Values of Debye temperature, shear modulus and minimum optical phonon frequency are given for 10 crystals of space group C2/m. They were obtained from EAM calculations run in LAMMPS 22 Jul 2025.

| crystal | elastic Debye temperature (K) | shear modulus (GPa) | min. optical phonon at Γ (cm⁻¹) |
|---|---|---|---|
| FeNi6 | 442 | 76.84 | 124.6 |
| TiW4 | 365 | 124.27 | 109.6 |
| TaW6 | 360 | 141.85 | 111.5 |
| Co3Pd2 | 339 | 56.58 | 134.9 |
| CoNi2Pt | 326 | 64.36 | 108.3 |
| Fe4Co2NiPt | 292 | 41.36 | 89.5 |
| Co3Pt2 | 284 | 58.07 | 100.6 |
| CoNi2Pt3 | 276 | 61.08 | 84.0 |
| Co2Cu2Ag | 266 | 31.25 | 124.5 |
| Ni2AgAu | 240 | 36.64 | 91.3 |

Of the crystals listed, TaW6 has the highest shear modulus (141.85 GPa) and Co2Cu2Ag the lowest (31.25 GPa). A higher Debye temperature mostly goes with a higher shear modulus in these crystals. Counter to this, FeNi6 combines a higher Debye temperature than TaW6 (442 K against 360 K) with a lower shear modulus (76.84 GPa against 141.85 GPa). Another exception concerns Co3Pd2 and CoNi2Pt3. Although Co3Pd2 has a higher Debye temperature than CoNi2Pt3 (339 K against 276 K), its shear modulus is lower: 56.58 GPa against 61.08 GPa. Within the table, the 6 crystals that contain cobalt show a mean shear modulus of 52.12 GPa, compared with 94.90 GPa for those that do not.